This covers 12 point defects in crystals that contain oxygen. For each one the table gives maximum gap near the Fermi level and distance to the site's neighbours, calculated with PBEsol in Quantum ESPRESSO 7.5.

\begin{tabular}{lrrrr}
\hline
crystal & crystal structure & defect & max. gap near the Fermi level (eV) & mean distance to neighbours (Å) \\
\hline
TiO2 & Pnma & Sc-doped, cell of 24 atoms & 2.707 & 2.026 \\
Ba3SrNb2O9 & P-3m1 & F-doped, cell of 30 atoms & 2.985 & 2.280 \\
Ba2HfTiO6 & Fm-3m & In-doped, cell of 40 atoms & 2.373 & 2.102 \\
Al3GaO6 & R3 & In-doped, cell of 40 atoms & 4.408 & 2.129 \\
MgMoO4 & P2/c & V-doped, cell of 24 atoms & 2.369 & 1.785 \\
ScAlO3 & R32 & Ge-doped, cell of 40 atoms & 2.788 & 2.075 \\
NaInO2 & R-3m & 25\% Pb & 1.389 & 2.549 \\
SiO2 & P3\_121 & 5.56\% N & 3.992 & 1.704 \\
GeSn3O8 & Pmmm & Sb-doped, cell of 24 atoms & 0.233 & 2.040 \\
NaLiNb2O6 & R3 & Ba-doped, cell of 40 atoms & 2.484 & 2.648 \\
MgZn2CdO4 & Pm & 12.5\% In & 0.602 & 2.074 \\
Li2Ta2PbO7 & I4/mmm & Cd-doped, cell of 24 atoms & 2.620 & 2.197 \\
\hline
\end{tabular}

Sb-doped GeSn3O8 has the smallest maximum gap near the Fermi level here, 0.233 eV. At the other end is In-doped Al3GaO6, with 4.408 eV. I see no clear link between maximum gap near the Fermi level and distance to the site's neighbours in this table.